The table lists the distance to the site's neighbours and maximum gap near the Fermi level of 9 point defects in crystals that contain magnesium, calculated with r2SCAN in the unnamed plane-wave code.

| crystal | crystal structure | defect | mean distance to neighbours (Å) | max. gap near the Fermi level (eV) |
|---|---|---|---|---|
| MgSe | zinc blende | Ca-doped, cell of 54 atoms | 2.776 | 3.312 |
| MgS | rock salt | Se-doped, cell of 54 atoms | 2.662 | 3.393 |
| MgZn2Hg2Te5 | I-4m2 | Al-doped, cell of 50 atoms | 2.661 | 0.634 |
| MgSnAsP | I2_12_12_1 | In-doped, cell of 32 atoms | 2.597 | 1.330 |
| MgZn6CdO8 | Cm | P-doped, cell of 32 atoms | 2.356 | 0.579 |
| MgBe4Se4S | Imm2 | P-doped, cell of 50 atoms | 2.341 | 2.308 |
| Mg2ZnCdO4 | Amm2 | Bi-doped, cell of 32 atoms | 2.235 | 2.200 |
| Mg2SiSnO6 | R3 | Al-doped, cell of 70 atoms | 1.921 | 4.374 |
| MgZnO2 | Pmn2_1 | Al-doped, cell of 32 atoms | 1.794 | 2.384 |

Across the table, the maximum gap near the Fermi level varies without evident dependence on the distance to the site's neighbours.